### Table of work function, surface energy and density of states near the Fermi level for films that contain tungsten

Calculations with PBE in Quantum ESPRESSO give the work function, surface energy and density of states near the Fermi level of 7 films that contain tungsten. The table collects the results.

| crystal | crystal structure | film | work function (eV) | surface energy (J/m²) | DOS within 0.2 eV of the Fermi level (states/eV per atom) |
|---|---|---|---|---|---|
| WO2(001) | P4_2/mnm | 5.4 Å | 3.782 | 1.25 | 0.2 |
| AgW2(11-20) | CdI2 type | 11.6 Å | 4.919 | 2.17 | 0.8 |
| PtW(101) | P4/mmm | 11.4 Å | 5.185 | 2.23 | 1.0 |
| WSi2(100) | I4/mmm | 8.1 Å | 4.977 | 2.66 | 0.6 |
| NbW(010) | Cmmm | 11.4 Å | 4.566 | 2.68 | 0.9 |
| W3Mo2(010) | Fmmm | 6.8 Å | 4.796 | 3.16 | 0.9 |
| VW(100) | Cmmm | 10.8 Å | 4.026 | 3.48 | 1.4 |

Crystals with a higher surface energy tend to have a higher density of states near the Fermi level as well. The rule is not strict. Compare NbW(010) and PtW(101). The surface energy of NbW(010) is higher, at 2.68 J/m² against 2.23 J/m². Yet its density of states near the Fermi level is lower: 0.9 states/eV per atom against 1.0 states/eV per atom. Of all entries, VW(100) has the highest surface energy (3.48 J/m²). At the other end stands WO2(001), with 1.25 J/m².